# Elastic constant C11 and elastic constant C12 of crystals that contain palladium

Calculations with PBEsol in GPAW 26.7.0 were carried out for 12 crystals that contain palladium, and the resulting elastic constant C11 and elastic constant C12 are collected in the table.

```
crystal   structure  C11 (GPa)  C12 (GPa)
CdPdO2       P4/mmm     316.09        200
CaCdPd2     Heusler      87.38         96
Pd3Pb    Cu3Au type     211.21        134
PdPtTe2       P-3m1     159.71        121
Au3Pd         P-6m2     250.37        170
Ni3Pd    Cu3Au type     297.48        178
PdMo3    Cu3Au type     343.08        227
Ag3Pd         P-6m2     211.11        119
Sc2ZnPd     Heusler     142.94         83
BaPdO2       P4/mmm     255.36        101
VPd3     Cu3Au type     300.39        168
PdBi2        I4/mmm     108.36         63
```

Of all entries, PdMo3 has the highest elastic constant C12, at 227 GPa, while PdBi2 has the lowest elastic constant C12, at 63 GPa. Where a crystal has a higher elastic constant C11 than another, its elastic constant C12 is in most cases higher as well. Exceptions exist, such as BaPdO2 compared with Pd3Pb. The elastic constant C11 of BaPdO2 (255.36 GPa) is higher than that of Pd3Pb (211.21 GPa), but its elastic constant C12 (101 GPa) is lower than 134 GPa. Although the elastic constant C11 is nearly equal for Au3Pd (250.37 GPa) and BaPdO2 (255.36 GPa), their elastic constant C12 differs clearly: 170 GPa against 101 GPa.